Computed change in volume per atom and distance to the site's neighbours for lanthanum-doped crystals that contain oxygen

In this table, 15 lanthanum-doped crystals that contain oxygen appear with their change in volume per atom and distance to the site's neighbours. None of the numbers were measured. All were calculated with MACE-MPA-0 in MACE 0.3.16.

```
crystal,crystal structure,defect,change in volume (%),mean distance to neighbours (Å)
ZrO2,P4_2/nmc,"La-doped, cell of 24 atoms",5.6,2.399
MgZn3O4,P3m1,"La-doped, cell of 32 atoms",5.4,2.256
ZrHfO4,Pban,"La-doped, cell of 24 atoms",5.3,2.469
BaZrO3,I4/mcm,"La-doped, cell of 30 atoms",4.2,2.360
ScIn3O6,R3,"La-doped, cell of 30 atoms",2.6,2.423
Sr2ZrSnO6,I4/m,"La-doped, cell of 30 atoms",0.2,2.693
Sr2ZrTiO6,I4/m,"La-doped, cell of 30 atoms",0.0,2.835
Sr4As2O,I4/mmm,"La-doped, cell of 35 atoms",-0.2,2.767
SrSc2O4,Cmcm,"La-doped, cell of 42 atoms",-0.3,2.483
SrTaNO2,C2/m,"La-doped, cell of 40 atoms",-0.3,2.844
BaSnO3,cubic perovskite,"La-doped, cell of 40 atoms",-0.5,2.827
Ba2CaMoO6,I4/m,"La-doped, cell of 30 atoms",-0.6,2.944
Ba2TaGaO6,Fm-3m,"La-doped, cell of 40 atoms",-0.8,2.788
Ba2AlOsO6,Fm-3m,"La-doped, cell of 30 atoms",-1.3,2.742
BaTiO3,Amm2,"La-doped, cell of 30 atoms",-2.2,2.796
```

As a tendency, change in volume per atom drops as distance to the site's neighbours grows. Entries with a larger distance to the site's neighbours generally show a smaller change in volume per atom. One exception is La-doped Sr2ZrTiO6: its distance to the site's neighbours is larger than that of La-doped Ba2AlOsO6 (2.835 Å against 2.742 Å), yet its change in volume per atom is larger, at 0.0 % against −1.3 %. In the comparison of La-doped SrTaNO2 with La-doped Ba2TaGaO6, the tendency breaks down as well. The distance to the site's neighbours is larger for La-doped SrTaNO2 (2.844 Å) than for La-doped Ba2TaGaO6 (2.788 Å), but the change in volume per atom of La-doped SrTaNO2, −0.3 %, is larger than the −0.8 % found for La-doped Ba2TaGaO6. A close match in distance to the site's neighbours does not mean a close match in change in volume per atom. La-doped ZrHfO4 has 2.469 Å and La-doped SrSc2O4 2.483 Å, yet the change in volume per atom is 5.3 % for the one and −0.3 % for the other. At the top end of the distance to the site's neighbours range stands La-doped Ba2CaMoO6 with 2.944 Å. The bottom end is La-doped MgZn3O4 with 2.256 Å.